Here we consider 16 crystals of space group R3m that contain nitrogen and report their formation energy and minimum direct gap, which were calculated at the PBEsol level with Quantum ESPRESSO 7.5. Note that the mean atomic mass is determined by the composition, not by the calculations.

```
crystal     mean atomic mass (u)  formation energy (eV/atom)  minimum direct gap (eV)
AlPN2                         21                     -0.3570                      1.5
TaRuCN                        77                     -0.3952                      0.5
Ga6InN7                       45                     -0.4867                      0.7
ScGa2InN4                     44                     -0.5307                      1.7
Ba2AuN                       121                     -0.5466                      0.9
Al2InB2N5                     26                     -0.6648                      0.9
Sc3GaIn3N7                    46                     -0.8407                      0.9
YScGa2N4                      41                     -0.9934                      1.0
ScAl2InN4                     34                     -1.0557                      2.4
ScGaN2                        36                     -1.0923                      2.3
Sc5B2N7                       25                     -1.1066                      2.0
Al3Ga2N5                      29                     -1.1223                      2.8
Hf2GeN4                       69                     -1.1275                      0.7
YSc3InN5                      41                     -1.5697                      1.2
YSc3Al3N7                     29                     -1.6497                      1.2
Y2ScAlN4                      38                     -1.6544                      1.1
```

On the whole, the mean atomic mass is lower where the minimum direct gap is larger, although the trend is not strict. An example of an exception is provided by ScGa2InN4 and Al2InB2N5. The minimum direct gap is larger for ScGa2InN4 (1.7 eV) than for Al2InB2N5 (0.9 eV), but the mean atomic mass is higher for ScGa2InN4, at 44 u against 26 u. A second exception concerns ScAl2InN4 and AlPN2. Although ScAl2InN4 has the larger minimum direct gap (2.4 eV against 1.5 eV), its mean atomic mass is higher than that of AlPN2 (34 u against 21 u). In terms of minimum direct gap, the table spans from TaRuCN, at 0.5 eV, up to Al3Ga2N5, at 2.8 eV.